## Densities of states near the Fermi level of crystals of two elements

Using VASP 6.6.1, the densities of states near the Fermi level of the 8 crystals of two elements collected in this table were computed with SCAN. For every crystal, the structure entering these calculations had first been relaxed with PBE. The mean atomic mass is not a calculated result but follows directly from the chemical formula.

```
crystal         DOS within 0.2 eV of the Fermi level (states/eV per atom)  mean atomic mass (u)
Si3Sn (Pmma)                                                         0.13                 50.74
LiAg (R-3m)                                                          0.31                 57.41
NiSi (P2_13)                                                         0.33                 43.39
Hg2B (rutile)                                                        0.33                137.33
MgPt (P2_13)                                                         0.39                109.69
Mo5As4 (I4/m)                                                        0.42                 86.60
Ba2Bi (I4/mmm)                                                       0.50                161.21
NiPb2 (Pnnm)                                                         0.55                157.70
```

There is a general tendency for the density of states near the Fermi level to be higher where the mean atomic mass is higher. An exception is Hg2B: its mean atomic mass (137.33 u) is higher than that of Mo5As4 (86.60 u), yet its density of states near the Fermi level, 0.33 states/eV per atom, is lower than that of Mo5As4 (0.42 states/eV per atom). Across the table, the density of states near the Fermi level ranges from 0.13 states/eV per atom for Si3Sn to 0.55 states/eV per atom for NiPb2.